Degree of spin polarisation near the Fermi level and maximum atomic spin moment of crystals that contain cobalt

This table contains calculated values of degree of spin polarisation near the Fermi level and maximum atomic spin moment for 7 crystals that contain cobalt. All calculations were done in SIESTA using RPBE. All structures used here had previously been relaxed with PBE.

<table>
<tr><th>crystal</th><th>structure</th><th>degree of spin polarisation (%)</th><th>max. spin moment of an atom (μB)</th></tr>
<tr><td>Ga2Fe3Co3Ag2</td><td>P4mm</td><td>44</td><td>2.955</td></tr>
<tr><td>Fe2CoPd</td><td>R3m</td><td>63</td><td>2.888</td></tr>
<tr><td>FeCo</td><td>Cmmm</td><td>63</td><td>2.678</td></tr>
<tr><td>FeCo2Ni</td><td>Pmm2</td><td>65</td><td>2.658</td></tr>
<tr><td>CoPt</td><td>P4/mmm</td><td>67</td><td>1.917</td></tr>
<tr><td>CoAg</td><td>WC type</td><td>71</td><td>1.860</td></tr>
<tr><td>CoCu</td><td>P-3m1</td><td>40</td><td>1.644</td></tr>
</table>

CoAg has the highest degree of spin polarisation near the Fermi level (71 %) and CoCu the lowest (40 %). Comparing the maximum atomic spin moment with the degree of spin polarisation near the Fermi level for these crystals gives no clear relation.